Computed substitution energy and maximum atomic spin moment, magnesium-doped crystals that contain oxygen

I used VASP with r2SCAN to calculate the substitution energy and maximum atomic spin moment of the 8 magnesium-doped crystals that contain oxygen in this table.

\begin{tabular}{lrrrr}
\hline
crystal & crystal structure & defect & substitution energy (eV) & max. spin moment of an atom (μB) \\
\hline
AlAgO2 & R-3m & Mg-doped, cell of 28 atoms & 2.64 & 0.1 \\
Al2SiO5 & P-1 & Mg-doped, cell of 32 atoms & 3.71 & 0.1 \\
LiO & P6\_3/mmc & Mg-doped, cell of 32 atoms & 0.07 & 0.1 \\
SrTiO3 & cubic perovskite & Mg-doped, cell of 35 atoms & 6.23 & 0.1 \\
TiO2 & I4\_1/amd & Mg-doped, cell of 30 atoms & 6.60 & 0.2 \\
Zn2Co3O8 & P6\_3mc & Mg-doped, cell of 26 atoms & -2.50 & 0.7 \\
InGaZnO4 & R3m & Mg-doped, cell of 28 atoms & -0.11 & 0.1 \\
GaHO2 & Pmn2\_1 & Mg-doped, cell of 32 atoms & 0.48 & 0.2 \\
\hline
\end{tabular}

I get the highest substitution energy for Mg-doped TiO2, at 6.60 eV, and the lowest substitution energy for Mg-doped Zn2Co3O8, at −2.50 eV. The maximum atomic spin moment and the substitution energy do not appear to be related in any clear way here.